### Calculated formation energy, density of states near the Fermi level, Fermi velocity and mean nearest-neighbour distance for crystals that contain tantalum

The table lists formation energy, density of states near the Fermi level, Fermi velocity and mean nearest-neighbour distance for 7 crystals that contain tantalum, calculated with PBEsol in GPAW.

| crystal | structure | formation energy (eV/atom) | DOS within 0.2 eV of the Fermi level (states/eV per atom) | mean Fermi velocity (×10⁵ m/s) | mean nearest-neighbour distance (Å) |
|---|---|---|---|---|---|
| TaGe2B | R3m | 0.1292 | 0.3 | 7.374 | 2.37 |
| TaMoN2 | Imm2 | -0.9439 | 0.3 | 5.066 | 2.17 |
| ZrTaC | R3m | -0.5934 | 0.6 | 4.078 | 2.20 |
| TaAlCoRh | P4mm | -0.5904 | 0.6 | 4.190 | 2.54 |
| ScTaPt2 | Amm2 | -0.8569 | 0.6 | 3.236 | 2.68 |
| TaSiGe2 | R3m | 0.6268 | 0.7 | 2.889 | 2.43 |
| Ta3Cu | Cu3Au type | 0.1594 | 1.2 | 3.829 | 2.85 |

The mean nearest-neighbour distance is largest for Ta3Cu, at 2.85 Å, and smallest for TaMoN2, at 2.17 Å. Crystals with a larger mean nearest-neighbour distance mostly have a higher density of states near the Fermi level. Against this tendency, ScTaPt2 has a larger mean nearest-neighbour distance than TaSiGe2 (2.68 Å against 2.43 Å) and still a lower density of states near the Fermi level (0.6 states/eV per atom against 0.7 states/eV per atom).